**The minimum direct gaps of crystals of space group Pmm2**

Using HSE03 in the unnamed code, we calculated the minimum direct gaps of 9 crystals of space group Pmm2, and the results are collected in the table below. Each structure had first been relaxed with PBE, a separate method from that used for the calculations themselves. The mean atomic mass is given by the formula of each crystal, not by the calculations.

| crystal | minimum direct gap (eV) | mean atomic mass (u) |
|---|---|---|
| SrCaHf2O6 | 5.5 | 58.07 |
| Sr2TiSnO6 | 4.3 | 43.78 |
| Sr2HfTiO6 | 4.2 | 49.76 |
| Sr2ZrTiO6 | 4.2 | 41.03 |
| SrCaTi2O6 | 3.7 | 31.94 |
| BaSrZrPbO6 | 2.9 | 61.94 |
| BaSrHfPbO6 | 2.8 | 70.66 |
| ZrTiSn2O6 | 2.6 | 47.25 |
| BaSrTiPbO6 | 2.6 | 57.60 |

There is no obvious pattern linking the mean atomic mass to the minimum direct gap in this set. The minimum direct gap goes up at some steps and down at others in BaSrTiPbO6 2.6 eV, BaSrZrPbO6 2.9 eV, BaSrHfPbO6 2.8 eV, where one element descends its group.